Calculated values of the elastic constant C33 and density follow for 12 crystals of space group P-6m2. The method is PET-OMAD-S, and the program is UPET 0.3.1.

| crystal | C33 (GPa) | density (g/cm³) |
|---|---|---|
| VWN2 | 685 | 11.755 |
| TaWMoAs3 | 377 | 11.709 |
| HfNbN2 | 459 | 11.420 |
| Ta2Nb2VN5 | 720 | 10.842 |
| ZrHfN2 | 458 | 10.718 |
| TiTaCu2 | 237 | 10.211 |
| InCuAg2 | 143 | 9.633 |
| TiWSi2 | 314 | 8.179 |
| LaSb2As3 | 115 | 6.502 |
| MgTiIn2N4 | 208 | 5.631 |
| Cd3Si3B2C2 | 139 | 5.468 |
| RbBa2PCl2 | 53 | 3.707 |

The density and the elastic constant C33 tend to rise together. Compare TaWMoAs3 with Ta2Nb2VN5: the density is 11.709 g/cm³ and 10.842 g/cm³, so TaWMoAs3 has the higher density. The elastic constant C33 of TaWMoAs3 (377 GPa) is nevertheless lower than that of Ta2Nb2VN5 (720 GPa). The highest density belongs to VWN2 (11.755 g/cm³), the lowest density to RbBa2PCl2 (3.707 g/cm³). Compare VWN2 and TaWMoAs3: density 11.755 g/cm³ and 11.709 g/cm³, elastic constant C33 685 GPa and 377 GPa. The first pair is close, the second is not. The 3 crystals that contain tantalum have a mean density of 10.921 g/cm³. The others have a mean of 8.113 g/cm³.